For 7 crystals of space group P3m1, the table reports the transverse speed of sound and effective hole mass. These are calculated values: VASP was used with PBE throughout. The calculations say nothing about whether all of these crystals can be made, and a few of them exist only on paper.

```
crystal     transverse speed of sound (km/s)  hole mass (mₑ)
Mg4Te3Se                                 1.9             0.5
Be2Hg2SeS3                               2.0             0.3
Al3Sb2As                                 2.8             0.2
LiYSO                                    2.8             0.9
Ga3As2P                                  3.0             0.1
Al6Sb2As3P                               3.1             0.3
YAlO3                                    3.1             1.4
```

Knowing the transverse speed of sound of a crystal in this set does not tell you much about its effective hole mass. Averaged over the 3 crystals that contain aluminium, the transverse speed of sound is 3.0 km/s. For the remaining crystals the mean is 2.4 km/s.